## Crystals of space group P-3m1 and their minimum direct gap, volume per atom and density

Each row is one of 8 crystals of space group P-3m1, and the columns give its minimum direct gap, volume per atom and density as calculated with LDA using Quantum ESPRESSO 7.5.

| crystal | minimum direct gap (eV) | volume per atom (Å³) | density (g/cm³) |
|---|---|---|---|
| Sr2CaF6 | 7.029 | 14.29 | 4.252 |
| Mg2ZnO3 | 3.464 | 9.13 | 4.910 |
| Na3TaSb2O9 | 2.235 | 11.76 | 6.003 |
| ScGaCu2O4 | 1.804 | 11.35 | 5.590 |
| CaZn2P2 | 1.009 | 17.81 | 4.341 |
| ZrSeS | 1.007 | 22.30 | 5.020 |
| CdPb2S3 | 0.578 | 22.79 | 7.567 |
| BaCd2As2 | 0.244 | 25.90 | 6.565 |

The highest density in the table belongs to CdPb2S3 (7.567 g/cm³), the lowest to Sr2CaF6 (4.252 g/cm³). Where the minimum direct gap is larger, the density is usually lower. CaZn2P2 and Na3TaSb2O9 break the rule: Na3TaSb2O9 has a larger minimum direct gap (2.235 eV against 1.009 eV) and still a higher density (6.003 g/cm³ against 4.341 g/cm³). Keep in mind that LDA tends to give slightly too small volumes, and therefore slightly too high densities.